Minimum direct gap and volume per atom calculated for crystals that contain phosphorus

Calculated values of the minimum direct gap and volume per atom are reported for 10 crystals that contain phosphorus. Quantum ESPRESSO 7.5 was used throughout, with vdW-DF3-opt2 as the method. The mean atomic mass is included for reference and is derived from the chemical formula rather than from the calculations.

| crystal | minimum direct gap (eV) | mean atomic mass (u) | volume per atom (Å³) |
|---|---|---|---|
| AlGaSbP (P3m1) | 0.23 | 62.36 | 24.59 |
| AlIn2P3 (Imm2) | 1.12 | 58.26 | 23.97 |
| AlInP2 (Pmn2_1) | 1.43 | 50.94 | 23.19 |
| ZnSiSbP (I2_12_12_1) | 0.40 | 61.55 | 23.00 |
| Ga4SbP3 (P-43m) | 0.30 | 61.70 | 22.43 |
| Al3Ga2InP6 (P3m1) | 1.00 | 43.42 | 21.41 |
| Ga4AsP3 (P-43m) | 1.12 | 55.84 | 21.08 |
| BP (wurtzite) | 2.78 | 20.89 | 11.70 |
| BP (zinc blende) | 3.45 | 20.89 | 11.70 |
| PH13C16O2 (P-1) | 1.16 | 8.38 | 9.23 |

Crystals with a higher mean atomic mass tend to have a smaller minimum direct gap. Contrary to this tendency, AlIn2P3 has a higher mean atomic mass than Al3Ga2InP6 (58.26 u against 43.42 u), while its minimum direct gap is larger (1.12 eV against 1.00 eV). When the crystals are grouped, the 3 that contain antimony show a mean minimum direct gap of 0.31 eV, while the remainder show 1.72 eV. Among the crystals considered, BP (zinc blende) has the largest minimum direct gap, at 3.45 eV, while the smallest minimum direct gap, 0.23 eV, is obtained for AlGaSbP.